Calculated band gaps of crystals of space group I-42d

Below are calculated band gaps for 11 crystals of space group I-42d. The values come from mBJ calculations run in VASP 6.6.1. Structure relaxation was done separately, with r2SCAN, before these calculations. Unlike the other columns, the mean atomic mass does not come from the calculations but from the formula.

```json
[
  {"crystal": "AgPN2", "mean atomic mass (u)": 41.7, "band gap (eV)": 2.96},
  {"crystal": "ZnSnP2", "mean atomic mass (u)": 61.5, "band gap (eV)": 1.63},
  {"crystal": "CaGeH2O4", "mean atomic mass (u)": 22.3, "band gap (eV)": 6.64},
  {"crystal": "ZnSnN2", "mean atomic mass (u)": 53.0, "band gap (eV)": 1.10},
  {"crystal": "ZnSnO2", "mean atomic mass (u)": 54.0, "band gap (eV)": 0.64},
  {"crystal": "ZnBeS2", "mean atomic mass (u)": 34.6, "band gap (eV)": 4.38},
  {"crystal": "CuBSe2", "mean atomic mass (u)": 58.1, "band gap (eV)": 1.98},
  {"crystal": "CdSiAs2", "mean atomic mass (u)": 72.6, "band gap (eV)": 1.46},
  {"crystal": "InCuSe2", "mean atomic mass (u)": 84.1, "band gap (eV)": 0.42},
  {"crystal": "ZnSnAs2", "mean atomic mass (u)": 83.5, "band gap (eV)": 0.74},
  {"crystal": "ZnBeO2", "mean atomic mass (u)": 26.6, "band gap (eV)": 4.60}
]
```

- Band gap and mean atomic mass mostly move in opposite directions in this set.
- Compare CdSiAs2 and ZnSnO2: band gap 1.46 eV and 0.64 eV, mean atomic mass 72.6 u and 54.0 u. Despite the larger band gap, CdSiAs2 has the higher mean atomic mass.
- The mean band gap is 1.03 eV for the 4 crystals that contain tin and 3.21 eV for all others.
- Of all entries, the band gap is largest for CaGeH2O4, at 6.64 eV, and smallest for InCuSe2, at 0.42 eV.
- Replacing one element by the next one down its group does not shift the band gap consistently: ZnSnN2 1.10 eV, ZnSnP2 1.63 eV, ZnSnAs2 0.74 eV.